UPET calculations with PET-MAD-S 1.6 gave the estimated Vickers hardness and maximum zone-centre phonon frequency without LO shift of the 13 crystals of space group P3m1 tabulated below.

| crystal | estimated Vickers hardness (GPa) | max. phonon at Γ, no LO shift (cm⁻¹) |
|---|---|---|
| Ga5InSb6 | 4 | 220.54 |
| AlGaIn4Sb6 | 3 | 309.67 |
| AlIn3SbAs3 | 4 | 324.34 |
| SiGeSn2 | 4 | 336.02 |
| Ga3SbAsP | 6 | 343.18 |
| Al2SbAs | 5 | 350.86 |
| Ga4SbAs2P | 6 | 350.97 |
| Al2GaSbAs2 | 5 | 368.44 |
| Al3In3Sb4P2 | 4 | 419.48 |
| Al8Sb3As2P3 | 5 | 444.74 |
| Al2PN | 10 | 667.18 |
| Al2BAsP2 | 9 | 690.00 |
| Al5BP2N4 | 14 | 834.27 |

Where the estimated Vickers hardness is higher, the maximum zone-centre phonon frequency without LO shift is mostly higher as well. Against this, Ga3SbAsP has a higher estimated Vickers hardness than Al3In3Sb4P2 (6 GPa against 4 GPa) but a lower maximum zone-centre phonon frequency without LO shift (343.18 cm⁻¹ against 419.48 cm⁻¹). Likewise, the estimated Vickers hardness of Ga4SbAs2P is higher than that of Al8Sb3As2P3 (6 GPa against 5 GPa), while its maximum zone-centre phonon frequency without LO shift is lower (350.97 cm⁻¹ against 444.74 cm⁻¹).